### Crystals of space group Cm that contain sulfur: shear modulus, formation energy and effective hole mass

We calculated the shear modulus, formation energy and effective hole mass of 12 crystals of space group Cm that contain sulfur with PBE+D3(BJ) in the unnamed code, and the table summarizes the results.

| crystal | shear modulus (GPa) | formation energy (eV/atom) | hole mass (mₑ) |
|---|---|---|---|
| ZrHf2Se2S4 | 27.1 | −1.57 | 0.3 |
| Zr2HfSe2S4 | 27.1 | −1.57 | 0.4 |
| Zr2SeS3 | 26.9 | −1.59 | 0.5 |
| Hf3Se5S | 26.8 | −1.39 | 0.3 |
| ZrHf2TeSeS4 | 24.1 | −1.47 | 0.4 |
| Sn4Se5S3 | 20.8 | −0.43 | 0.8 |
| Nb2Se3SBr4 | 16.1 | −0.91 | 1.6 |
| Nb2SeS3Br4 | 15.7 | −0.99 | 1.9 |
| NbSeSBr2 | 15.5 | −0.95 | 1.7 |
| In6TeSe2S3 | 14.4 | −0.49 | 0.2 |
| In6TeSe3S2 | 14.4 | −0.48 | 0.2 |
| In3TeSeS | 13.3 | −0.43 | 0.2 |

Averaged over the 4 crystals that contain zirconium, the formation energy is −1.55 eV/atom. For the remaining crystals the mean is −0.76 eV/atom. The shear modulus and the formation energy tend to move in opposite directions here: a higher shear modulus usually comes with a lower formation energy. Compare Sn4Se5S3 with NbSeSBr2. Although Sn4Se5S3 has the higher shear modulus (20.8 GPa versus 15.5 GPa), its formation energy of −0.43 eV/atom is higher than the −0.95 eV/atom of NbSeSBr2.